### Formation energy, density and mean nearest-neighbour distance for a set of crystals of space group P4/mmm

Here are 9 crystals of space group P4/mmm with their formation energy, density and mean nearest-neighbour distance. None of these numbers were measured. They come from PBEsol calculations run in Quantum ESPRESSO 7.5.

\begin{tabular}{lrrr}
\hline
crystal & formation energy (eV/atom) & density (g/cm³) & mean nearest-neighbour distance (Å) \\
\hline
Sc2AlN3 & -1.741 & 4.25 & 2.1214 \\
CsLiTa2O6 & -2.557 & 7.69 & 2.1667 \\
SrZrSnPbO6 & -2.398 & 7.23 & 2.2093 \\
SnPbSeO2 & -0.829 & 8.04 & 2.3514 \\
LiAgSe & -0.386 & 4.68 & 2.5140 \\
SrLi4Se2Cl2 & -1.541 & 2.72 & 2.5650 \\
CoCuMo2 & 0.158 & 10.11 & 2.5936 \\
NbRhIr2 & -0.604 & 16.64 & 2.7339 \\
LiBi & -0.402 & 7.74 & 3.1540 \\
\hline
\end{tabular}

At the top for formation energy stands CoCuMo2, with 0.158 eV/atom. At the bottom stands CsLiTa2O6, with -2.557 eV/atom. Crystals with a higher formation energy mostly have a larger mean nearest-neighbour distance as well. The rule is not strict, though. Not every crystal fits. LiAgSe has a higher formation energy than NbRhIr2, -0.386 eV/atom against -0.604 eV/atom. Yet its mean nearest-neighbour distance is smaller, 2.5140 Å against 2.7339 Å. Split the table in two. The 3 crystals that contain oxygen average -1.928 eV/atom in formation energy, the rest -0.753 eV/atom.